Computed mean nearest-neighbour distance, layer spacing and maximum atomic spin moment for a set of sheets that contain vanadium

We report the mean nearest-neighbour distance, layer spacing and maximum atomic spin moment of 9 sheets that contain vanadium. Every value results from a calculation with PBE+D3(BJ) in VASP.

<table>
<tr><th>crystal</th><th>form</th><th>mean nearest-neighbour distance (Å)</th><th>layer spacing (Å)</th><th>max. spin moment of an atom (μB)</th></tr>
<tr><td>VMn3O8</td><td>2 layers</td><td>1.92</td><td>4.5980</td><td>2.88</td></tr>
<tr><td>V2AsPS6</td><td>2 layers</td><td>2.23</td><td>6.0958</td><td>1.80</td></tr>
<tr><td>VSbSe4</td><td>2 layers</td><td>2.52</td><td>5.6884</td><td>0.52</td></tr>
<tr><td>TaVTe4</td><td>2 layers</td><td>2.72</td><td>6.5744</td><td>1.33</td></tr>
<tr><td>VTe2</td><td>turned 180°, Te over a deeper Te</td><td>2.68</td><td>6.6477</td><td>0.77</td></tr>
<tr><td>Hf2VSe6</td><td>2 layers</td><td>2.58</td><td>6.0309</td><td>1.21</td></tr>
<tr><td>HfVTe4</td><td>2 layers</td><td>2.76</td><td>6.5003</td><td>1.46</td></tr>
<tr><td>VRhGe2Te6</td><td>2 layers</td><td>2.59</td><td>6.5228</td><td>1.94</td></tr>
<tr><td>VS2</td><td>5 layers</td><td>2.33</td><td>5.6208</td><td>0.81</td></tr>
</table>

A larger mean nearest-neighbour distance mostly goes with a larger layer spacing in this set. Compared with V2AsPS6, VSbSe4 has a larger mean nearest-neighbour distance (2.52 Å against 2.23 Å), yet a smaller layer spacing (5.6884 Å against 6.0958 Å), contrary to the trend.